Effective electron mass and band gap of crystals that contain tin from calculation

Calculations with LDA in GPAW 26.7.0 provided the effective electron mass and band gap of the 10 crystals that contain tin listed here. The geometries were taken from an earlier relaxation with r2SCAN. The column with the mean atomic mass follows from the formula alone.

| crystal | electron mass (mₑ) | band gap (eV) | mean atomic mass (u) |
|---|---|---|---|
| ZrSnO4 (C2) | 0.751 | 2.555 | 45.66 |
| Hf2SiSnO8 (I-4m2) | 0.560 | 3.442 | 52.65 |
| Ba2TiSnO6 (P4mm) | 0.503 | 2.419 | 53.72 |
| SnC7 (P-43m) | 0.477 | 1.512 | 25.35 |
| MgSn2TeO6 (Fm-3m) | 0.477 | 2.063 | 48.53 |
| Hf2GeSnO8 (Cm) | 0.459 | 2.479 | 56.36 |
| Tl2SnAs2S6 (P-3) | 0.422 | 0.838 | 79.06 |
| Sn4TeSeS6 (C2) | 0.319 | 1.372 | 72.81 |
| Sn2SeO3 (R-3m) | 0.266 | 1.527 | 60.73 |
| SrSnO3 (cubic perovskite) | 0.197 | 1.237 | 50.87 |

As a tendency, the effective electron mass is larger for the crystals with a larger band gap. Sn2SeO3 does not follow this tendency: its band gap is larger than that of Tl2SnAs2S6 (1.527 eV compared with 0.838 eV), yet its effective electron mass is smaller (0.266 mₑ compared with 0.422 mₑ). The effective electron mass ranges from 0.197 mₑ for SrSnO3 to 0.751 mₑ for ZrSnO4.